The table below has 10 crystals of three elements in it. The columns are band gap, effective electron mass and effective hole mass. None of it is measured. It all comes from mBJ runs in VASP. One thing to know: the crystal structures came from an earlier relaxation with r2SCAN.

| crystal | structure | band gap (eV) | electron mass (mₑ) | hole mass (mₑ) |
|---|---|---|---|---|
| TaInO4 | Cmmm | 4.05 | 0.959 | 2.25 |
| NaCoO2 | R-3m | 3.99 | 1.850 | 3.62 |
| MgHgO2 | R-3m | 3.13 | 0.558 | 1.66 |
| Si7GeC8 | F-43m | 2.36 | 0.332 | 0.50 |
| Y3Al4N7 | C2/m | 2.08 | 0.454 | 0.70 |
| MnGeO3 | R3c | 1.50 | 0.347 | 4.82 |
| CaWS4 | I4_1/a | 1.39 | 1.078 | 1.47 |
| Ag3AsSe3 | R3c | 1.16 | 0.464 | 0.46 |
| ScNiP | half-Heusler | 0.63 | 1.195 | 0.30 |
| ScNiAs | half-Heusler | 0.49 | 1.076 | 0.29 |

Put the effective hole mass next to the band gap. Mostly, when one goes up, so does the other. Here's an exception. The effective hole mass of MnGeO3, 4.82 mₑ, is larger than the 1.66 mₑ of MgHgO2. Even so, the band gap of MnGeO3 is smaller: 1.50 eV, where MgHgO2 has 3.13 eV. One more case is CaWS4 against Si7GeC8. The effective hole mass goes 1.47 mₑ for CaWS4 and 0.50 mₑ for Si7GeC8. The band gap goes 1.39 eV for CaWS4 and 2.36 eV for Si7GeC8. So CaWS4 has the larger effective hole mass, but its band gap is smaller. For the band gap, the two ends are TaInO4 at 4.05 eV and ScNiAs at 0.49 eV.